Calculations with vdW-DF-cx+U, run in VASP 6.6.1, supplied the density and volume per atom of the 11 crystals of two elements collected in the table below. One column stands apart: the mean atomic mass is read off the formula, not obtained from the calculations.

```
crystal  structure  density (g/cm³)  mean atomic mass (u)  volume per atom (Å³)
OsAs2         Pnnm           11.024                 113.4                17.074
HfO2      fluorite           10.963                  70.2                10.627
Lu2C          R-3m           10.020                 120.7                19.994
Gd2C          R-3m            7.875                 108.8                22.950
FeAs2         Pnnm            7.625                  68.6                14.931
CeO2      fluorite            7.039                  57.4                13.534
ZrO2      fluorite            6.246                  41.1                10.920
VO2       fluorite            5.152                  27.6                 8.911
Y2C           R-3m            4.704                  63.3                22.336
SnCl2    CdI2 type            3.514                  63.2                29.871
VCl2          C2/m            3.061                  40.6                22.033
```

- Broadly speaking, a higher mean atomic mass goes hand in hand with a higher density in this table.
- Not every crystal follows suit. Although Y2C exceeds CeO2 in mean atomic mass, with 63.3 u against 57.4 u, its density of 4.704 g/cm³ is lower than that of CeO2, which is 7.039 g/cm³.
- Density is mean atomic mass divided by volume per atom, so heavier atoms do not guarantee a denser crystal if they are spread out enough. That is what happens with Y2C: its volume per atom is 22.336 Å³, while that of CeO2 is 13.534 Å³.
- At one end of the range stands OsAs2, whose density of 11.024 g/cm³ is the highest here. At the other end is VCl2, with 3.061 g/cm³.